**Table of net spin moments per atom for crystals that contain vanadium**

None of the values in this table are measured. The net spin moments per atom of these 13 crystals that contain vanadium come from LDA calculations carried out in GPAW. The structures used here had already been relaxed with another method, PBE+D3(BJ). Unlike the other columns, the mean atomic mass needs no calculation, since the formula alone fixes it.

| crystal | net moment per atom (μB) | mean atomic mass (u) |
|---|---|---|
| V2SbAsS6 (Cm) | 0.40 | 49 |
| HfVTe4 (P2/m) | 0.20 | 123 |
| HfVSe4 (P2/m) | 0.17 | 91 |
| TiVTe4 (P2/m) | 0.17 | 102 |
| ZrHfVTe6 (P3m1) | 0.13 | 121 |
| ZrHfVS6 (P3m1) | 0.11 | 57 |
| HfVCl8 (P2) | 0.10 | 51 |
| HfTaVTe6 (P3m1) | 0.10 | 131 |
| HfTaVSe6 (P3m1) | 0.09 | 98 |
| HfTaVS6 (P3m1) | 0.09 | 67 |
| VMo2SnS8 (P-6m2) | 0.04 | 52 |
| VW3Se8 (P3m1) | 0.03 | 103 |
| VSnTe4 (P2/m) | 0.00 | 113 |

Knowing the mean atomic mass of a crystal here tells you little about its net spin moment per atom. If we sort the table by net spin moment per atom, V2SbAsS6 comes out on top with 0.40 μB and VSnTe4 at the bottom with 0.00 μB.